Crystals of space group C2/m: volume per atom and formation energy

Below are volume per atom and formation energy for 6 crystals of space group C2/m. They come from calculations with optB88-vdW, carried out in VASP. Unlike the other columns, the mean atomic mass is taken from the formula rather than calculated.

```
crystal	volume per atom (Å³)	formation energy (eV/atom)	mean atomic mass (u)
ReW7	15.91	0.020	184.14
W7Mo	16.00	-0.003	172.85
TaNbW2	16.94	-0.056	160.38
BiSeS	26.31	-0.376	106.67
Sn4TeSeS2	27.50	-0.490	93.19
MgAs2O6	12.45	-1.633	30.02
```

Mean atomic mass and formation energy put the crystals in precisely the same order. The highest formation energy in the table belongs to ReW7 (0.020 eV/atom), the lowest to MgAs2O6 (-1.633 eV/atom). The 3 crystals that contain tungsten have a mean formation energy of -0.013 eV/atom, the others one of -0.833 eV/atom.